# Mean nearest-neighbour distance and density of crystals of four elements

Calculations with rVV10 in the unnamed plane-wave code gave the mean nearest-neighbour distance and density of 12 crystals of four elements, which are collected in the table. Unlike the other columns, the mean atomic mass was not calculated but derived from the formula.

| crystal | structure | mean nearest-neighbour distance (Å) | mean atomic mass (u) | density (g/cm³) |
|---|---|---|---|---|
| Si2Pb2Te3Se3 | Cm | 2.662 | 109 | 6.18 |
| WMo3Te4S4 | P3m1 | 2.585 | 93 | 6.91 |
| Ti3WSe5S3 | P3m1 | 2.535 | 68 | 5.33 |
| WPbSe2S2 | Cm | 2.521 | 102 | 6.66 |
| Ti2NbSe2S4 | P3m1 | 2.492 | 53 | 4.24 |
| ZnGa2SiAs4 | I-42m | 2.442 | 67 | 4.74 |
| AuBiNCl | R3m | 2.354 | 114 | 8.59 |
| Cd3CuSn2O6 | P4mm | 2.210 | 61 | 6.35 |
| Ti2PbBiO6 | R3 | 2.023 | 61 | 6.66 |
| GaB2As2P | Amm2 | 1.994 | 45 | 3.65 |
| RbKAl2F8 | Cmmm | 1.990 | 28 | 3.37 |
| H9C14NO | P2_1/c | 1.157 | 8 | 1.49 |

The largest mean nearest-neighbour distance in the table is that of Si2Pb2Te3Se3, at 2.662 Å, and the smallest is that of H9C14NO, at 1.157 Å. A higher mean atomic mass mostly goes together with a larger mean nearest-neighbour distance in this table. An exception is found in AuBiNCl and Ti3WSe5S3: the mean atomic mass of AuBiNCl is higher (114 u against 68 u), but its mean nearest-neighbour distance of 2.354 Å is smaller than the 2.535 Å of Ti3WSe5S3.